This table holds calculated density of states near the Fermi level and volume per atom for 11 crystals that contain carbon. I ran the calculations in VASP at the BLYP level.

```json
[
  {"crystal": "Ti2CN", "structure": "R3m", "DOS within 0.2 eV of the Fermi level (states/eV per atom)": 0.473, "volume per atom (Å³)": 13.0},
  {"crystal": "Nb2AlC", "structure": "P6_3/mmc", "DOS within 0.2 eV of the Fermi level (states/eV per atom)": 0.444, "volume per atom (Å³)": 15.3},
  {"crystal": "HfMoCN", "structure": "R3m", "DOS within 0.2 eV of the Fermi level (states/eV per atom)": 0.434, "volume per atom (Å³)": 11.6},
  {"crystal": "TiMoCN", "structure": "R3m", "DOS within 0.2 eV of the Fermi level (states/eV per atom)": 0.428, "volume per atom (Å³)": 10.5},
  {"crystal": "Zr2CN", "structure": "R3m", "DOS within 0.2 eV of the Fermi level (states/eV per atom)": 0.426, "volume per atom (Å³)": 16.4},
  {"crystal": "Ti2AlC", "structure": "P6_3/mmc", "DOS within 0.2 eV of the Fermi level (states/eV per atom)": 0.374, "volume per atom (Å³)": 14.5},
  {"crystal": "Hf2CN", "structure": "R3m", "DOS within 0.2 eV of the Fermi level (states/eV per atom)": 0.353, "volume per atom (Å³)": 15.8},
  {"crystal": "Zr2AlC", "structure": "P6_3/mmc", "DOS within 0.2 eV of the Fermi level (states/eV per atom)": 0.350, "volume per atom (Å³)": 18.1},
  {"crystal": "TaC", "structure": "rock salt", "DOS within 0.2 eV of the Fermi level (states/eV per atom)": 0.334, "volume per atom (Å³)": 11.6},
  {"crystal": "SiC", "structure": "Pmma", "DOS within 0.2 eV of the Fermi level (states/eV per atom)": 0.253, "volume per atom (Å³)": 11.3},
  {"crystal": "ZrHf3C4", "structure": "Cmmm", "DOS within 0.2 eV of the Fermi level (states/eV per atom)": 0.139, "volume per atom (Å³)": 13.1}
]
```

Of the crystals listed, Ti2CN has the highest density of states near the Fermi level (0.473 states/eV per atom) and ZrHf3C4 the lowest density of states near the Fermi level (0.139 states/eV per atom). The density of states near the Fermi level and the volume per atom do not appear to be related in any clear way here.

Down the group, each replacement lowers the density of states near the Fermi level: Ti2CN 0.473 states/eV per atom, Zr2CN 0.426 states/eV per atom, Hf2CN 0.353 states/eV per atom. In density of states near the Fermi level, HfMoCN and Zr2CN are almost equal, at 0.434 states/eV per atom and 0.426 states/eV per atom. In volume per atom they are not, at 11.6 Å³ and 16.4 Å³. Averaged over the 5 crystals that contain nitrogen, the density of states near the Fermi level is 0.423 states/eV per atom. For the rest it is 0.316 states/eV per atom.